Calculated values, HSE06@PBE in GPAW: minimum direct gaps for 10 crystals of space group Fd-3m, one row per crystal. All geometries come from an earlier relaxation with r2SCAN. The mean atomic mass is fixed by the formula, so it is not part of the calculated results.

| crystal | mean atomic mass (u) | minimum direct gap (eV) |
|---|---|---|
| SiO2 | 20.0 | 7.2 |
| Si3N4 | 20.0 | 4.8 |
| GeO2 | 34.9 | 4.9 |
| In2Si2O7 | 36.2 | 4.2 |
| Ge3N4 | 39.1 | 3.4 |
| Y2Ge2O7 | 39.6 | 5.2 |
| In2Ge2O7 | 44.3 | 3.1 |
| Zr3N4 | 47.1 | 2.0 |
| In2Sn2O7 | 52.6 | 2.0 |
| SnS2 | 60.9 | 2.2 |

Down the group (In2Si2O7 4.2 eV, In2Ge2O7 3.1 eV, In2Sn2O7 2.0 eV) the minimum direct gap drops steadily, with no step going the other way. The mean atomic mass and the minimum direct gap tend to move in opposite directions in this table, although a few rows break the pattern. I note Y2Ge2O7 as an exception. Against Si3N4, it has the higher mean atomic mass (39.6 u against 20.0 u), while its minimum direct gap is larger (5.2 eV against 4.8 eV).